The values in the table were obtained from mBJ calculations in VASP and cover the band gaps of 17 crystals that contain sulfur. The crystal structures had been relaxed beforehand with PBE+D3(BJ). The mean atomic mass was taken from the chemical formula and was not calculated.

```
crystal            band gap (eV)  mean atomic mass (u)
ZnS (P6_3/mmc)             3.024                 48.72
ZnS (zinc blende)          3.756                 48.72
W4Se7S (Cm)                1.043                110.02
HfPtS4 (P2/m)              1.180                 83.64
HfS2 (CdI2 type)           1.606                 80.87
InS (P-6m2)                1.628                 73.44
HfS2 (P6_3mc)              1.709                 80.87
HfS2 (I-42d)               2.703                 80.87
W3MoSe6S2 (Pm)             0.954                 98.78
HfS2 (Pa-3)                1.170                 80.87
BiSbTeS2 (P2/m)            1.117                104.49
Sb2S3 (R-3m)               0.659                 67.94
W3MoS8 (Pmm2)              1.025                 75.33
MoS2 (P6_3/mmc)            0.999                 53.36
WMoS4 (P-6m2)              1.016                 68.01
Sb2TeSI2 (Pmn2_1)          1.292                109.50
PtSnS4 (P-3m1)             1.182                 73.67
```

The values did not reveal any clear link between the mean atomic mass and the band gap.